**Net spin moment per atom and band gap for crystals that contain iron**

The table lists 8 crystals that contain iron with their net spin moment per atom and band gap, calculated with HSE06 in the unnamed plane-wave code. Relaxation of the structures had been done with PBE in advance. Unlike the other columns, the mean atomic mass is fixed by the formula.

```
crystal,structure,mean atomic mass (u),net moment per atom (μB),band gap (eV)
MnAl2FeF10,C2/m,25,0.6,4.59
FeF3,R-3c,28,1.2,3.95
K2MgFeF6,C2/m,27,0.4,3.88
TaFeO4,I-4m2,50,0.0,3.52
Zn2Fe6BN,P4/mmm,49,1.5,0.00
FeAuTeO,Cmme,99,0.0,0.00
FeSe,NiAs type,67,0.0,0.00
Fe3RuN,C2,57,1.8,0.00
```

Crystals with a larger band gap mostly have a lower mean atomic mass. Against the tendency, the mean atomic mass of FeF3 is higher than that of K2MgFeF6 (28 u against 27 u), although FeF3 has the larger band gap (3.95 eV against 3.88 eV). Split by whether they contain fluorine, the crystals give mean band gaps of 4.14 eV (3 crystals) and 0.70 eV (the rest).